### Table of elastic constant C12, shear modulus and transverse speed of sound for crystals of space group P3m1

The table below lists the elastic constant C12, shear modulus and transverse speed of sound of 10 crystals of space group P3m1, calculated with PET-OMat-S in UPET.

| crystal | C12 (GPa) | shear modulus (GPa) | transverse speed of sound (km/s) |
|---|---|---|---|
| HfCrWN3 | 165.5 | 95.28 | 2.78 |
| InCo2Cu | 101.4 | 31.16 | 1.90 |
| TaVMoP3 | 99.2 | 122.42 | 3.92 |
| Al3CuPt | 84.6 | 63.89 | 2.99 |
| Ti2Al9Ni2Cu2 | 71.5 | 54.20 | 3.63 |
| CoAgAu4Sn6 | 60.7 | 19.94 | 1.40 |
| In8P3N5 | 55.9 | 35.97 | 2.50 |
| Zn5CdSe2S4 | 45.0 | 27.53 | 2.47 |
| In2BSb2As | 31.3 | 21.69 | 1.98 |
| MgCd2Te3 | 27.4 | 12.37 | 1.59 |

As a tendency, a crystal with a higher shear modulus also has a higher transverse speed of sound. Not every pair fits. Take HfCrWN3 (shear modulus 95.28 GPa, transverse speed of sound 2.78 km/s) and Ti2Al9Ni2Cu2 (shear modulus 54.20 GPa, transverse speed of sound 3.63 km/s): HfCrWN3 has the higher shear modulus, yet its transverse speed of sound is lower. The highest transverse speed of sound in the table belongs to TaVMoP3 and the lowest transverse speed of sound to CoAgAu4Sn6.